Calculations with PBE in VASP gave the density, volume per atom and formation energy listed here. The table holds 15 crystals of four elements.

\begin{tabular}{lrrr}
\hline
crystal & density (g/cm³) & volume per atom (Å³) & formation energy (eV/atom) \\
\hline
AlAuPt10As2 (Pmmm) & 16.9 & 16.35 & -0.28 \\
Pb8Te3Se3S2 (Pmm2) & 7.6 & 31.99 & -0.47 \\
Ba2AgAuP2 (P-6m2) & 6.7 & 26.55 & -0.82 \\
Mn4AlGaB4 (C2/m) & 6.5 & 9.16 & -0.40 \\
GaInBiAs (P3m1) & 6.2 & 31.59 & -0.02 \\
GaIn4Sb3As2 (R3m) & 5.3 & 32.60 & -0.13 \\
Sc2Al3InN6 (Cm) & 4.9 & 10.42 & -1.04 \\
Al2GaIn4As7 (R3m) & 4.9 & 26.98 & -0.30 \\
Zn4CdTe2S3 (R3m) & 4.8 & 24.98 & -0.58 \\
SrLi2Ta2S7 (I4/mmm) & 4.6 & 20.80 & -1.12 \\
Sr2TiRuS6 (I4/m) & 4.2 & 20.45 & -1.18 \\
Ba3Sr3Sn2S2 (P-4m2) & 4.0 & 40.21 & -1.02 \\
Ca8ZnSnO10 (R-3m) & 3.9 & 13.98 & -2.57 \\
Rb2CuBiCl6 (P4/mmm) & 3.6 & 30.47 & -1.24 \\
HfTi2SnO8 (P3m1) & 2.6 & 27.30 & -2.68 \\
\hline
\end{tabular}

Sort the crystals by formation energy. The density then mostly rises along the list. So a higher formation energy tends to go with a higher density. GaIn4Sb3As2 and Pb8Te3Se3S2 are one exception. The formation energy of GaIn4Sb3As2 is higher (-0.13 eV/atom against -0.47 eV/atom). But its density is lower (5.3 g/cm³ against 7.6 g/cm³). Group the crystals. 3 of them contain tin, with a mean formation energy of -2.09 eV/atom. The others give a mean of -0.63 eV/atom.

Keep in mind that PBE usually overestimates volumes a little. The densities are therefore a little low.